Calculated values only: Poisson's ratio, minimum direct gap and transverse speed of sound of 7 crystals of space group P4/nmm that contain selenium, obtained with VASP at the PBEsol level.

```
crystal  Poisson's ratio  minimum direct gap (eV)  transverse speed of sound (km/s)
CsLiSe            0.2400                     2.39                              1.73
KLiSe             0.2433                     2.61                              2.36
NaLiSe            0.2365                     2.45                              2.60
KNaSe             0.2763                     2.14                              2.09
ZrSeO             0.2720                     0.42                              3.50
ThSeO             0.2820                     0.59                              2.63
RbLiSe            0.2486                     2.44                              1.98
```

Between ZrSeO (0.42 eV) and KLiSe (2.61 eV) lies the whole spread of minimum direct gap in this table. Sorting by Poisson's ratio puts the crystals roughly, but not strictly, in order of falling minimum direct gap.

Not every pair fits. KLiSe has 0.2433 for the Poisson's ratio and CsLiSe has 0.2400, but the minimum direct gap of KLiSe (2.61 eV) is larger than that of CsLiSe (2.39 eV). The series NaLiSe 2.45 eV, KLiSe 2.61 eV, RbLiSe 2.44 eV, CsLiSe 2.39 eV follows one element down its group, and the minimum direct gap goes up and down.